**Calculated volume per atom, density and band gap of crystals of space group P-43m that contain sulfur**

For 13 crystals of space group P-43m that contain sulfur, the volume per atom, density and band gap were calculated with PBEsol using VASP. The results are tabulated below.

```
crystal    volume per atom (Å³)  density (g/cm³)  band gap (eV)
MnCoS                     13.26            6.091            0.0
Cu3SbS4                   19.01            4.811            0.0
Pr3BePS4                  23.52            4.636            0.0
ZnCu3S4                   17.45            4.570            0.0
La3BePS4                  24.90            4.335            1.5
FeCu3S4                   18.16            4.282            0.0
Cs4SnS4                   36.90            3.893            2.3
KMnCu3S4                  20.30            3.754            0.0
Rb4SnS4                   33.03            3.290            2.0
Mg3CdS4                   23.05            2.823            2.6
K4SnS4                    29.82            2.496            1.9
RbK3Na4S4                 29.05            2.015            2.2
Na3AsS4                   39.76            1.421            2.7
```

Crystals with a larger band gap mostly had a larger volume per atom as well. Against this, Mg3CdS4 had a larger band gap than K4SnS4 (2.6 eV and 1.9 eV), while its volume per atom was smaller (23.05 Å³ and 29.82 Å³). The mean band gap was 0.0 eV for the 4 crystals that contain copper and 1.7 eV for all other entries. Down one group of the periodic table, the band gap rose steadily: K4SnS4 1.9 eV, Rb4SnS4 2.0 eV, Cs4SnS4 2.3 eV. As is usual for PBEsol, the calculated band gaps were likely smaller than measured ones.